For 7 crystals that contain nickel we have calculated the mean nearest-neighbour distance, net spin moment per atom and formation energy with PBEsol, using SIESTA, and the results are collected in the following table. Unlike the other columns, the mean atomic mass is not calculated but follows from the formula alone.

```
crystal,structure,mean nearest-neighbour distance (Å),net moment per atom (μB),mean atomic mass (u),formation energy (eV/atom)
FeNi,CsCl type,2.4358,1.74,57.3,0.088
CoNi3,P6_3/mmc,2.4506,0.95,58.8,0.014
Mn2FeNi4Pt,Pmm2,2.4908,1.31,74.4,-0.090
MnCoNiPt,Pmmm,2.5469,1.13,91.9,-0.130
BaNi4O8,R-3m,1.9542,0.15,38.5,-1.273
LiNiO2,Fd-3m,1.9876,0.25,24.4,-1.473
MgNiO2,R-3m,2.0922,0.50,28.7,-1.845
```

A larger mean nearest-neighbour distance mostly goes together with a higher mean atomic mass in this table, although some crystals depart from this. One departure from the rule is found in LiNiO2, whose mean nearest-neighbour distance of 1.9876 Å is larger than the 1.9542 Å of BaNi4O8, while its mean atomic mass of 24.4 u is lower than the 38.5 u of BaNi4O8.